### Arsenic vacancies: maximum gap near the Fermi level and defect formation energy

Listed below are maximum gap near the Fermi level and defect formation energy of 17 arsenic vacancies. Every value was calculated with PBE using Quantum ESPRESSO 7.5.

| crystal | crystal structure | defect | max. gap near the Fermi level (eV) | defect formation energy (eV) |
|---|---|---|---|---|
| Cu6Hg3As4S12 | R3 | As vacancy (site 2 of 2), cell of 24 atoms | 0.47 | 1.431 |
| Ga2In2AsN3 | Pm | As vacancy, cell of 31 atoms | 0.26 | 1.449 |
| Al3In3As5P | Pmm2 | As vacancy (site 3 of 5), cell of 23 atoms | 0.42 | 2.121 |
| Ga2InAs3 | Imm2 | As vacancy (next to 2 Ga and 2 In), cell of 29 atoms | 0.51 | 2.369 |
| AlIn3As4 | Pmm2 | As vacancy (next to 1 Al and 3 In), cell of 31 atoms | 0.51 | 2.688 |
| Al2In3As5 | Cm | As vacancy (site 1 of 5), cell of 29 atoms | 0.39 | 2.688 |
| AlGaInAs3 | Imm2 | As vacancy (next to 2 Al and 2 In), cell of 29 atoms | 0.71 | 2.810 |
| Ga4As3P | I-42m | As vacancy (site 2 of 2), cell of 31 atoms | 0.49 | 3.001 |
| AlInAs2 | P-4m2 | As vacancy, cell of 31 atoms | 0.80 | 3.036 |
| AlIn2AsP2 | Imm2 | As vacancy, cell of 29 atoms | 0.91 | 3.264 |
| Ga2AsP | P-4m2 | As vacancy, +1% biaxial strain in the (001) plane, cell of 31 atoms | 0.27 | 3.282 |
| AlGa2As3 | I-4m2 | As vacancy (next to 4 Ga), +1% biaxial strain in the (001) plane, cell of 29 atoms | 0.82 | 3.333 |
| LiBeAs | P4/nmm | As vacancy, cell of 47 atoms | 0.87 | 3.371 |
| Al4AsP3 | Amm2 | As vacancy, −1% biaxial strain in the (001) plane, cell of 31 atoms | 0.75 | 3.603 |
| Al2SbAs | Cm | As vacancy (site 2 of 2), cell of 31 atoms | 0.28 | 3.793 |
| Al2AsP | P3m1 | As vacancy, cell of 35 atoms | 0.93 | 3.870 |
| Al6Sb2As3P | Cm | As vacancy (site 3 of 3), cell of 35 atoms | 0.21 | 3.986 |

The maximum gap near the Fermi level is largest for the As vacancy in Al2AsP (0.93 eV) and smallest for the As vacancy in Al6Sb2As3P (0.21 eV). The maximum gap near the Fermi level does not follow the defect formation energy in any clear way across these crystals. With a defect formation energy of 3.264 eV and 3.282 eV, the As vacancy in AlIn2AsP2 and the As vacancy in Ga2AsP are close, but their maximum gap near the Fermi level differs clearly, 0.91 eV against 0.27 eV.